For 9 crystals that contain oxygen, the table gives the band gaps. These values come from calculations with PW91, carried out in VASP. Before these calculations, the structures had been relaxed with a different method, PBE. The mean atomic mass in the table is taken from the formula rather than from the calculations.

```
crystal     structure  band gap (eV)  mean atomic mass (u)
LaAlO3         I4/mcm            3.6                 42.78
InAu3O2          Pmma            0.0                122.95
ZrO2         fluorite            3.3                 41.07
SrZrO3           Amm2            3.4                 45.37
TaAlO4         Cmc2_1            3.4                 45.32
InAg2AuO2      P2_1/m            0.0                 93.25
In2Ag5AuO4         Pm            0.0                 85.83
Cu2O            Pn-3m            0.5                 47.70
V2Cd2O7          C2/m            2.4                 39.88
```

The mean atomic mass and the band gap tend to run against each other. Where the mean atomic mass is higher, the band gap is mostly smaller. One exception is SrZrO3 compared with V2Cd2O7. Although the mean atomic mass of SrZrO3 is higher, at 45.37 u against 39.88 u, its band gap of 3.4 eV is larger than the 2.4 eV of V2Cd2O7. The 3 crystals that contain indium have a mean band gap of 0.0 eV, the others one of 2.8 eV. With PW91, the calculated band gaps tend to come out smaller than the measured values.